Here I collect 9 crystals with the rock-salt structure together with their elastic constant C44, lattice parameter a and Debye temperature. All values come from my own PBEsol calculations in ABINIT.

```
crystal  C44 (GPa)   a (Å)  elastic Debye temperature (K)
HfN            126  4.4972                         514.41
MgS             54  5.1847                         571.49
CaS             34  5.6338                         462.66
SnS             19  5.7413                         288.94
LiI             15  5.9047                         208.11
RbH              8  5.9263                         201.80
SnSe            19  5.9453                         255.70
SrS             27  5.9697                         337.48
BaS             18  6.3546                         255.26
```

The lattice parameter a ranges from 4.4972 Å for HfN up to 6.3546 Å for BaS. As a rough rule, the higher the Debye temperature, the smaller the lattice parameter a, with some exceptions. I would point to SrS and LiI as a case that goes against this. Although SrS has the higher Debye temperature (337.48 K, compared with 208.11 K), its lattice parameter a (5.9697 Å) is larger than that of LiI (5.9047 Å). I find a rise in lattice parameter a at each step of MgS 5.1847 Å, CaS 5.6338 Å, SrS 5.9697 Å, BaS 6.3546 Å, where one element is replaced by the one below it in the group.